Table of band gaps for crystals of two elements

For 7 crystals of two elements, the band gaps were calculated with G0W0@PBE in VASP and collected in the table below. Before these calculations, all structures had been relaxed using PBE+D3(BJ). The mean atomic mass was not a calculated result. It followed directly from the chemical formula.

```
crystal  structure  band gap (eV)  mean atomic mass (u)
RuSe2         Pnnm            0.6                    86
GeC       wurtzite            3.1                    42
AuBr      I4_1/amd            2.4                   138
WSe2           R3m            1.2                   114
ScCl3          R-3            6.5                    38
NaI       P6_3/mmc            5.8                    75
BaCl2        P-62m            6.8                    69
```

Of the crystals listed, BaCl2 had the largest band gap, 6.8 eV, and RuSe2 had the smallest band gap, 0.6 eV. A larger band gap mostly went together with a lower mean atomic mass. Compared with RuSe2, AuBr had a larger band gap, 2.4 eV against 0.6 eV, but a higher mean atomic mass, 138 u against 86 u, contrary to the tendency.